Films that contain aluminium and their ionisation energy, band gap and electron affinity

The following table gathers calculated ionisation energy, band gap and electron affinity for 10 films that contain aluminium. The calculations were performed in GPAW at the PBE0@PBE level. The crystal structures had previously been relaxed with PBE.

\begin{tabular}{lrrrrr}
\hline
crystal & crystal structure & film & ionisation energy (eV) & band gap (eV) & electron affinity (eV) \\
\hline
Al6Ga4As5P5(100) & – & 8 Å, P at the surface & 6.156 & 2.56 & 3.591 \\
Al2GaP3(010) & Imm2 & 17.5 Å & 6.348 & 2.51 & 3.839 \\
Al2GaAsP2(010) & Imm2 & 3.9 Å & 6.410 & 3.32 & 3.089 \\
Al2CS(11-20) & R3m & 3.5 Å & 5.798 & 3.37 & 2.432 \\
GaAlN2(11-20) & P3m1 & 9.5 Å & 7.085 & 4.20 & 2.881 \\
AlIn2As2P(010) & Cm & 6.3 Å & 5.964 & 1.89 & 4.072 \\
AlPO4(100) & I-4 & 7.6 Å & 10.159 & 6.25 & 3.906 \\
InAlSb2(11-20) & R3m & 4.5 Å & 5.647 & 2.43 & 3.221 \\
AlGaB2N4(11-20) & P3m1 & 5.8 Å & 6.325 & 3.98 & 2.343 \\
GaAlAs2(100) & C2 & 14.2 Å & 5.868 & 2.14 & 3.732 \\
\hline
\end{tabular}

The ionisation energy ranges from 5.647 eV for InAlSb2(11-20) to 10.159 eV for AlPO4(100). Taken as a whole, the table shows the ionisation energy increasing with the band gap, albeit not in every case. Compare Al2CS(11-20) with Al2GaP3(010). With 3.37 eV against 2.51 eV, Al2CS(11-20) has a larger band gap, yet its ionisation energy of 5.798 eV is lower than the 6.348 eV of Al2GaP3(010).